**Table of maximum atomic spin moment and maximum gap near the Fermi level for point defects in crystals that contain silicon**

Values of maximum atomic spin moment and maximum gap near the Fermi level are given for 10 point defects in crystals that contain silicon. All were calculated with PBE in CP2K. Lattice parameters and atomic positions come from an earlier relaxation with LDA.

| crystal | crystal structure | defect | max. spin moment of an atom (μB) | max. gap near the Fermi level (eV) |
|---|---|---|---|---|
| Si3Ge3N8 | C2 | B-doped, cell of 28 atoms | 0.2 | 3.11 |
| Mg2SiGeN4 | Pc | N vacancy (site 4 of 4), cell of 31 atoms | 0.4 | 1.93 |
| ZrSiGe2O8 | C2/m | Bi-doped, cell of 48 atoms | 0.4 | 1.08 |
| Li2Si2O5 | Ccc2 | Cl-doped, cell of 36 atoms | 0.5 | 4.13 |
| SiO2 | P3_221 | Sb-doped, cell of 27 atoms | 0.5 | 3.21 |
| TiSiN2O | P2_1 | N vacancy (next to 1 Si and 2 Ti), cell of 29 atoms | 0.6 | 1.63 |
| Mg2SiGeO6 | R3 | Cu-doped, cell of 40 atoms | 0.6 | 2.88 |
| MgSiN2 | Pna2_1 | C-doped, cell of 32 atoms | 0.7 | 3.16 |
| Si5GeN8 | Pm | C-doped, cell of 42 atoms | 0.7 | 2.50 |
| Si3N4 | P6_3/m | C-doped, cell of 28 atoms | 0.8 | 2.53 |

No clear relation between maximum gap near the Fermi level and maximum atomic spin moment is seen in this table. For B-doped Si3Ge3N8 and C-doped MgSiN2, the maximum gap near the Fermi level is 3.11 eV and 3.16 eV respectively, nearly the same, whereas the maximum atomic spin moment is 0.2 μB and 0.7 μB.

Across the table, the maximum atomic spin moment ranges from 0.2 μB for B-doped Si3Ge3N8 to 0.8 μB for C-doped Si3N4. Mean maximum atomic spin moment: 0.5 μB for the 5 crystals that contain germanium, 0.6 μB for the rest.